**Calculated values: density of states near the Fermi level, net spin moment per atom and degree of spin polarisation near the Fermi level of crystals that contain platinum**

For 6 crystals that contain platinum I calculated density of states near the Fermi level, net spin moment per atom and degree of spin polarisation near the Fermi level with rSCAN. The runs were done in Quantum ESPRESSO 7.5, and the results are in the table. Structures were not relaxed at this level but taken from a PBE relaxation. Unlike the other columns, mean atomic mass follows from the formula and was not calculated.

| crystal | DOS within 0.2 eV of the Fermi level (states/eV per atom) | mean atomic mass (u) | net moment per atom (μB) | degree of spin polarisation (%) |
|---|---|---|---|---|
| Mn2Pt (Immm) | 0.42 | 101.7 | 2.862 | 30 |
| CoPt (CsCl type) | 0.80 | 127.0 | 1.260 | 75 |
| MnFePt2 (Pmmm) | 0.47 | 125.2 | 2.077 | 51 |
| Ni2Pt (Immm) | 1.26 | 104.2 | 0.670 | 77 |
| FeNiPdPt (Pmmm) | 0.57 | 104.0 | 1.271 | 55 |
| Cr3PtN (Pm-3m) | 0.87 | 73.0 | 1.476 | 59 |

- Net spin moment per atom ranges from 0.670 μB for Ni2Pt to 2.862 μB for Mn2Pt.
- Sorting by net spin moment per atom roughly reverses the order by degree of spin polarisation near the Fermi level, with a larger net spin moment per atom usually meaning a lower degree of spin polarisation near the Fermi level.
- The tendency breaks for Cr3PtN and FeNiPdPt. Although the net spin moment per atom of Cr3PtN (1.476 μB) is larger than that of FeNiPdPt (1.271 μB), the degree of spin polarisation near the Fermi level of Cr3PtN (59 %) is higher than that of FeNiPdPt (55 %).
- CoPt and FeNiPdPt have nearly the same net spin moment per atom (1.260 μB and 1.271 μB) but clearly different degree of spin polarisation near the Fermi level (75 % and 55 %).